For 13 crystals that contain zinc, the table gives the density of states near the Fermi level and Fermi velocity as PW91 calculations in FLEUR yield them. We take the geometries from an earlier relaxation with PBE. The mean atomic mass in the table follows from the formula and not from the calculations.

\begin{tabular}{lrrr}
\hline
crystal & DOS within 0.2 eV of the Fermi level (states/eV per atom) & mean atomic mass (u) & mean Fermi velocity (×10⁵ m/s) \\
\hline
LaZn (CsCl type) & 1.072 & 102 & 4.0 \\
BaZn (CsCl type) & 0.790 & 101 & 5.9 \\
ZnCoO2 (R-3m) & 0.722 & 39 & 1.2 \\
ZnCo2Ge (Heusler) & 0.642 & 64 & 2.9 \\
Y2ZnPt (P4/mmm) & 0.596 & 110 & 4.6 \\
ZnRhIrGe (F-43m) & 0.454 & 108 & 3.6 \\
ScZnAlPd (F-43m) & 0.433 & 61 & 5.4 \\
Zn2PbBi (Pm) & 0.414 & 137 & 9.4 \\
Zn2AuPd (Heusler) & 0.319 & 109 & 11.3 \\
MnZnPd2 (Pmmm) & 0.307 & 83 & 6.3 \\
ZnAu (NiAs type) & 0.255 & 131 & 10.8 \\
Zn2CuAu (Heusler) & 0.247 & 98 & 13.6 \\
Zn2AgAu (Heusler) & 0.244 & 109 & 14.1 \\
\hline
\end{tabular}

Crystals with a higher density of states near the Fermi level tend to have a lower Fermi velocity. One exception involves BaZn and ZnRhIrGe. Although BaZn has the higher density of states near the Fermi level, with 0.790 states/eV per atom against 0.454 states/eV per atom, its Fermi velocity of 5.9 ×10⁵ m/s is higher than that of ZnRhIrGe, 3.6 ×10⁵ m/s. We also find the reverse behaviour for LaZn and ZnCoO2: the density of states near the Fermi level of LaZn (1.072 states/eV per atom) is higher than that of ZnCoO2 (0.722 states/eV per atom), but the Fermi velocity of LaZn (4.0 ×10⁵ m/s) is higher than that of ZnCoO2 (1.2 ×10⁵ m/s). LaZn has the highest density of states near the Fermi level in the table, 1.072 states/eV per atom, and Zn2AgAu the lowest, 0.244 states/eV per atom.